## A survey of Poisson's ratio, basal-plane lattice thermal conductivity at 300 K and elastic constant C44 in crystals of space group P3m1 that contain sulfur

What follows is a table of 8 crystals of space group P3m1 that contain sulfur, each given with its Poisson's ratio, basal-plane lattice thermal conductivity at 300 K and elastic constant C44. None of these figures was measured: they come from calculations with PET-OMAD-S, carried out in UPET. It should be kept in mind that such calculations say nothing about whether every one of these crystals can be synthesised. Some are known only as theoretical structures.

```
crystal     Poisson's ratio  basal-plane lattice thermal conductivity at 300 K (W/(m K))  C44 (GPa)
CdHgS2                0.385                                                         2.35       12.4
Zn2Cd2TeS3            0.353                                                         3.00       15.8
Mg2Zn2TeS3            0.337                                                         5.57       17.6
MgCdSeS               0.377                                                         8.26       12.5
MgCd2S3               0.370                                                        10.60       14.5
Zn3CdSeS3             0.324                                                        10.68       22.3
MgZn2S3               0.331                                                        18.45       20.5
ZnBeS2                0.271                                                        35.60       39.9
```

In this set, elastic constant C44 and Poisson's ratio rank the crystals in strictly opposite sequence.